## Volume per atom and density for crystals that contain germanium

The table lists volume per atom and density for 15 crystals that contain germanium, calculated with SevenNet-0 in SevenNet 0.13.0.

```
crystal     structure  volume per atom (Å³)  density (g/cm³)
SiGeO4             P3                  17.1             2.66
SiGeO4             Pc                  16.0             2.85
Ca6SiGeO2        Imm2                  21.3             2.91
Si3Ge            R-3m                  21.1             3.09
Na2ZnGe          Cmcm                  23.9             3.20
GeC2O6           C222                  10.7             3.31
MgGeN2         P2_1/c                  12.6             4.10
MgGeN2         Pna2_1                  12.1             4.30
Ga3Ge2BiS8       C222                  21.4             4.55
Ti2SiGeO8        C2/m                   9.8             4.59
TiGeO4         I4_1/a                   9.9             5.16
MgGeN2           R-3m                   9.9             5.26
GeSn             Imm2                  30.1             5.28
GeSb2Te4        I-4m2                  32.5             6.02
GeTe        NiAs type                  27.3             6.08
```

- Here the density says little about the volume per atom.
- Density equals the mean atomic mass divided by the volume per atom. With mass in u and volume in Å³, multiplying by 1.6605 gives g/cm³.
- MgGeN2 (R-3m) and GeSn match in density (5.26 g/cm³ against 5.28 g/cm³) but not in volume per atom (9.9 Å³ against 30.1 Å³).